# Calculated maximum atomic spin moment and gap between filled and empty levels for point defects in crystals that contain magnesium

The values of maximum atomic spin moment and gap between filled and empty levels shown here for 7 point defects in crystals that contain magnesium were obtained from calculations with PBE, run in SIESTA.

| crystal | crystal structure | defect | max. spin moment of an atom (μB) | gap between filled and empty levels (eV) |
|---|---|---|---|---|
| Mg2SiGeO6 | R3 | Ga-doped, cell of 40 atoms | 0.13 | 0.000 |
| MgZnSeS | Pmm2 | Sb-doped, cell of 32 atoms | 0.50 | 0.283 |
| MgSnN2 | P3m1 | Mg vacancy, −2% biaxial strain in the (0001) plane, cell of 35 atoms | 0.51 | 0.000 |
| Mg2GeSnN4 | Pc | 12.5% C | 0.69 | 0.393 |
| MgMo2P2O10 | P1 | P vacancy (site 1 of 2), cell of 29 atoms | 0.77 | 0.203 |
| Li2MgPbP2O8 | P-3 | 4.17% N | 0.77 | 0.755 |
| MgMn2Te3 | P-3m1 | Bi-doped, cell of 36 atoms | 4.32 | 0.000 |

Knowing the gap between filled and empty levels of a crystal in this set says little about its maximum atomic spin moment.